## Results for films that contain boron, electron affinity, ionisation energy and band gap

What follows is a table of electron affinity, ionisation energy and band gap for 7 films that contain boron, computed with HSE06@PBE in GPAW 26.7.0. Structures came from an earlier relaxation with PBEsol.

```
crystal,crystal structure,film,electron affinity (eV),ionisation energy (eV),band gap (eV)
Ba2CaB2O6(100),C2/m,12.6 Å,0.829,5.3,4.5
LiBeBO3(010),P-1,7.9 Å,1.232,7.5,6.2
Sr2MgB2S6(100),C2/m,9.7 Å,2.401,5.1,2.7
AlB3N4(11-20),P3m1,4.0 Å,3.120,6.1,3.0
AlBP2(11-20),P3m1,10.5 Å,3.781,5.2,1.4
BPC2(110),–,"11 Å, B at the surface",4.372,5.2,0.8
Al5B2N7(110),–,"11 Å, B at the surface",4.799,7.4,2.6
```

The largest band gap in the table belongs to LiBeBO3(010) at 6.2 eV, and the smallest to BPC2(110) at 0.8 eV. There is a tendency for electron affinity and band gap to move in opposite directions: where the electron affinity is larger, the band gap is usually smaller. An exception shows up with LiBeBO3(010), whose electron affinity of 1.232 eV is larger than that of Ba2CaB2O6(100) (0.829 eV). Its band gap, 6.2 eV, is nonetheless larger than the 4.5 eV of Ba2CaB2O6(100).